Calculated mean nearest-neighbour distance and energy above the bulk of sheets that contain oxygen

The table lists the mean nearest-neighbour distance and energy above the bulk of 11 sheets that contain oxygen, calculated with SevenNet-0+D3(BJ) in SevenNet.

| crystal | form | mean nearest-neighbour distance (Å) | energy above the bulk (J/m²) |
|---|---|---|---|
| LaYI2O2 | single layer | 2.6512 | 0.36 |
| CdI2O6 | 2 layers | 1.9052 | 0.86 |
| Sn3PbO4 | 2 layers | 2.2314 | 0.49 |
| Ge2CO2 | 3 layers | 1.8459 | 0.50 |
| MgSn3O4 | 2 layers | 2.0959 | 0.40 |
| AsPO4 | 2 layers | 1.5956 | 0.80 |
| BiClO | 3 layers | 2.5701 | 0.42 |
| ZnSn7O8 | 2 layers | 2.1655 | 0.42 |
| ZrMo2O8 | 2 layers | 1.8091 | 0.47 |
| AlGaO3 | 2 layers | 1.8388 | 1.05 |
| TeO2 | single layer | 1.9480 | 0.58 |

In most cases, the crystal with the larger mean nearest-neighbour distance has the lower energy above the bulk. This does not hold for CdI2O6 and ZrMo2O8. The mean nearest-neighbour distance of CdI2O6, 1.9052 Å, exceeds the 1.8091 Å of ZrMo2O8, but the energy above the bulk of CdI2O6 is higher: 0.86 J/m² against 0.47 J/m². A further counterexample is Sn3PbO4 compared with MgSn3O4. Its mean nearest-neighbour distance is larger (2.2314 Å against 2.0959 Å), and its energy above the bulk is nevertheless higher (0.49 J/m² against 0.40 J/m²).